For 10 crystals that contain strontium, the formation energy, density, volume per atom and band gap were calculated with HSE06 in VASP 6.6.1, and the table gathers the results.

```
crystal	structure	formation energy (eV/atom)	density (g/cm³)	volume per atom (Å³)	band gap (eV)
SrBi2S6	P-31m	-0.2610	4.61	27.942	0.781
Sr2AuAs	Heusler	-1.0065	6.66	27.855	0.801
SrCa2SbN	P4/mmm	-1.0922	4.09	24.626	0.944
Sr2RuBiO6	Fm-3m	-1.8084	6.61	14.608	1.062
SrCa2PN	P4/mmm	-0.9777	3.13	22.546	1.163
SrAu2SiS4	I222	-0.8929	5.43	24.393	2.029
Sr2VAlO6	Fm-3m	-2.9455	5.33	10.878	2.638
Sr2NbAlO6	Fm-3m	-3.1542	5.53	11.739	4.612
SrCaO2	R-3m	-2.8888	4.27	15.528	4.936
Sr2TaAlO6	Fm-3m	-3.2110	6.75	11.793	5.212
```

Where the volume per atom is larger, the band gap is usually smaller. One pair that goes against it is SrAu2SiS4 and Sr2RuBiO6. Although SrAu2SiS4 has the larger volume per atom, 24.393 Å³ compared with 14.608 Å³, its band gap of 2.029 eV is larger than the 1.062 eV of Sr2RuBiO6. Down a group, the band gap grows at each step in this series: Sr2VAlO6 2.638 eV, Sr2NbAlO6 4.612 eV, Sr2TaAlO6 5.212 eV. The largest band gap in the table belongs to Sr2TaAlO6, at 5.212 eV, and the smallest band gap to SrBi2S6, at 0.781 eV. A mean band gap of 3.692 eV for the 5 crystals that contain oxygen stands against 1.144 eV for all the others.